## Crystals that contain manganese: formation energy and net spin moment per atom

The table lists the formation energy and net spin moment per atom of 17 crystals that contain manganese, calculated with PBE+U in VASP 6.6.1.

\begin{tabular}{lrr}
\hline
crystal & formation energy (eV/atom) & net moment per atom (μB) \\
\hline
NaMn2F6 (P321) & -2.90 & 1.000 \\
Eu2MnSi2O7 (P-42\_1m) & -3.18 & 0.750 \\
Ba2SrMn2O6 (I4/mmm) & -2.62 & 0.727 \\
MnCu2O2F (P-1) & -1.34 & 0.667 \\
BaMn4Zn3O12 (Im-3) & -1.86 & 0.600 \\
V3MnCu2O8 (P31c) & -1.98 & 0.571 \\
Rb3MnCuO4 (Cmcm) & -1.54 & 0.556 \\
RbMnOF3 (Pbam) & -2.45 & 0.500 \\
Rb2MnNi3F12 (R-3m) & -2.59 & 0.500 \\
Ba2MnInF9 (P2\_1) & -3.51 & 0.385 \\
Ba3MnMo2O9 (P6\_3/mmc) & -2.62 & 0.333 \\
K2Mn3Ge5O14 (P-1) & -2.11 & 0.208 \\
Li2Mn5Si4O14 (P1) & -2.68 & 0.200 \\
RbMnTlO4 (P1) & -1.47 & 0.143 \\
TiMnZnO4 (P4\_122) & -2.59 & 0.000 \\
K3Na3MnO4 (P6\_3mc) & -1.46 & 0.000 \\
Ba2SrMn3O9 (P6\_3/mmc) & -2.47 & 0.000 \\
\hline
\end{tabular}

The net spin moment per atom and the formation energy show no clear relation in this table. Averaged over the 5 crystals that contain fluorine, the net spin moment per atom is 0.610 μB, compared with 0.341 μB for the rest.